### Calculated degree of spin polarisation near the Fermi level and Fermi velocity for crystals that contain tungsten

This page collects the calculated degree of spin polarisation near the Fermi level and Fermi velocity of 9 crystals that contain tungsten, obtained with PBE in FLEUR MaX-R8.1. All crystal structures had been relaxed with another method, PBEsol, before these runs.

```
crystal  structure  degree of spin polarisation (%)  mean Fermi velocity (×10⁵ m/s)
CrWN2        P-6m2                               25                           3.176
NiPt2W      P4/mmm                                8                           2.391
MnW3          R-3m                               39                           4.508
MnW           Cmmm                               38                           4.565
MnW      CsCl type                               54                           2.896
FeW3          R-3m                               30                           4.576
AlCo2W     Heusler                               40                           2.205
CoW        WC type                               15                           3.469
MnW           R-3m                               12                           3.829
```

MnW (CsCl type) tops the table in degree of spin polarisation near the Fermi level with 54 %, while NiPt2W is at the bottom with 8 %. The Fermi velocity says little about the degree of spin polarisation near the Fermi level in this set of crystals.